## A look at the density and Debye temperature of crystals that contain selenium

For this comparison I took 11 crystals that contain selenium and calculated their density and Debye temperature with PET-OMAD-S, using UPET.

\begin{tabular}{lrr}
\hline
crystal & density (g/cm³) & elastic Debye temperature (K) \\
\hline
Cs2SeBr6 (Fm-3m) & 4.50 & 127 \\
Sc4Cu2AsPSe4 (C222) & 4.13 & 164 \\
SnPb3Te3Se (P4/mmm) & 7.88 & 167 \\
ZnPb4TeSe4 (P3m1) & 7.67 & 168 \\
CdPb2TeSe2 (Immm) & 8.10 & 176 \\
Sn2Pb6TeSe7 (Pm) & 7.86 & 183 \\
Cd4SeS3 (Cm) & 5.07 & 203 \\
BeCd3Se2S2 (P3m1) & 5.01 & 222 \\
YSe (rock salt) & 6.05 & 235 \\
AlInCu2Se4 (I-4) & 5.36 & 244 \\
Mg3ZnSe4 (R-3m) & 4.77 & 343 \\
\hline
\end{tabular}

If I sort the table by Debye temperature, Mg3ZnSe4 comes out on top at 343 K and Cs2SeBr6 at the bottom at 127 K. Here the Debye temperature and the density appear to go their own ways. With a Debye temperature of 164 K for Sc4Cu2AsPSe4 and 167 K for SnPb3Te3Se, the two are nearly alike in that respect. Their densities, 4.13 g/cm³ and 7.88 g/cm³, are not.